## Values of band gap and density for crystals of three elements

Here we look at 16 crystals of three elements. For each one the table gives band gap and density, calculated with PBE+D3 using VASP.

```
crystal,band gap (eV),density (g/cm³)
B2PN (Cm),0.000,2.860
Al4P2S3 (P-6m2),0.000,2.638
In2SeS (P-6m2),0.448,4.971
MgZnO2 (R3m),1.659,4.176
LiSbS2 (R-3m),0.948,3.997
SbI3Cl8 (P-1),0.949,3.273
CdSnP2 (I-42d),0.394,4.777
AlB3N4 (P-6m2),2.553,2.160
Mg4ZnO5 (Immm),3.254,4.261
CaMg4O5 (Immm),4.178,3.502
AlIn3N4 (Pm-3m),0.484,7.486
In2PN (P-6m2),0.000,5.325
GaBP2 (P3m1),0.321,3.757
AlB3P4 (P-6m2),0.207,2.041
AlB3As4 (P-6m2),0.000,3.605
MgGeN2 (P3m1),0.181,4.292
```

It helps to look at a subset. Among the crystals, 3 contain oxygen. Their mean band gap is 3.030 eV, against 0.499 eV for the remaining ones. We find no clear trend connecting band gap and density for these crystals.